The values of minimum direct gaps shown here for 12 crystals that contain chlorine were obtained from calculations with r2SCAN, run in Quantum ESPRESSO 7.5. Structural relaxation was carried out in advance with PBE, and the values were calculated for those structures. The mean atomic mass in the table comes from the formula of each crystal rather than from the calculations.

| crystal | structure | mean atomic mass (u) | minimum direct gap (eV) |
|---|---|---|---|
| KClO4 | F-43m | 23.1 | 5.685 |
| CsCuCl2 | Cmcm | 66.8 | 2.402 |
| CuCl | rock salt | 49.5 | 2.399 |
| Rb3BrCl2 | P-6m2 | 67.9 | 4.701 |
| Cu2BrCl | P3m1 | 60.6 | 0.927 |
| LiCl | wurtzite | 21.2 | 6.533 |
| Au2BrCl | P3m1 | 127.3 | 0.280 |
| RbCl | CsCl type | 60.5 | 5.488 |
| K3BrCl2 | P-3m1 | 44.7 | 5.279 |
| KCl | CsCl type | 37.3 | 5.672 |
| Cs2Au2Br5Cl | Fmm2 | 109.5 | 0.919 |
| LiAgCl2 | Pmn2_1 | 46.4 | 2.791 |

As a rule, though not without exceptions, the minimum direct gap is smaller for crystals whose mean atomic mass is higher. A departure from this pattern is seen for Rb3BrCl2 and CuCl. Their mean atomic masses are 67.9 u and 49.5 u, so Rb3BrCl2 has the higher mean atomic mass, but the minimum direct gaps are 4.701 eV and 2.399 eV, so the minimum direct gap of Rb3BrCl2 is larger. The comparison of RbCl with LiAgCl2 also runs against the tendency. The mean atomic mass of RbCl is higher (60.5 u versus 46.4 u), but its minimum direct gap is larger (5.488 eV versus 2.791 eV).